The 16 crystals of two elements in the table below were calculated with LDA in SIESTA 5.4.2, and for each we give the density of states near the Fermi level and Fermi velocity. The geometries used throughout were relaxed beforehand with r2SCAN, a different method from the one used for the properties.

| crystal | structure | DOS within 0.2 eV of the Fermi level (states/eV per atom) | mean Fermi velocity (×10⁵ m/s) |
|---|---|---|---|
| YGa3 | Cu3Au type | 0.40 | 7.8 |
| WMo | Cmmm | 0.56 | 7.7 |
| ZnNi | P4/mmm | 0.30 | 7.1 |
| TiRu | CsCl type | 0.27 | 6.7 |
| Al3Rh | Cu3Au type | 0.31 | 6.3 |
| VW3 | Cmmm | 0.48 | 6.2 |
| TiGa3 | Cu3Au type | 0.57 | 5.6 |
| PdRu | CsCl type | 1.10 | 4.8 |
| Ni3Sn | Fm-3m | 0.70 | 4.6 |
| WGe2 | I4/mmm | 0.29 | 4.6 |
| NiSe | NiAs type | 0.65 | 4.3 |
| NiH | rock salt | 0.40 | 4.2 |
| IrW | Cmmm | 0.73 | 4.1 |
| MnPd3 | Cu3Au type | 1.05 | 3.1 |
| NiIr | Cmmm | 1.81 | 2.9 |
| TiAl | P4/nmm | 0.98 | 2.9 |

At the top end of the density of states near the Fermi level values sits NiIr with 1.81 states/eV per atom. At the bottom end is TiRu with 0.27 states/eV per atom. The Fermi velocity and the density of states near the Fermi level largely run against each other here: a higher Fermi velocity usually comes with a lower density of states near the Fermi level. Compare WMo and WGe2. WMo has the higher Fermi velocity, 7.7 ×10⁵ m/s against 4.6 ×10⁵ m/s, yet the density of states near the Fermi level of WMo, at 0.56 states/eV per atom, is higher than the 0.29 states/eV per atom of WGe2.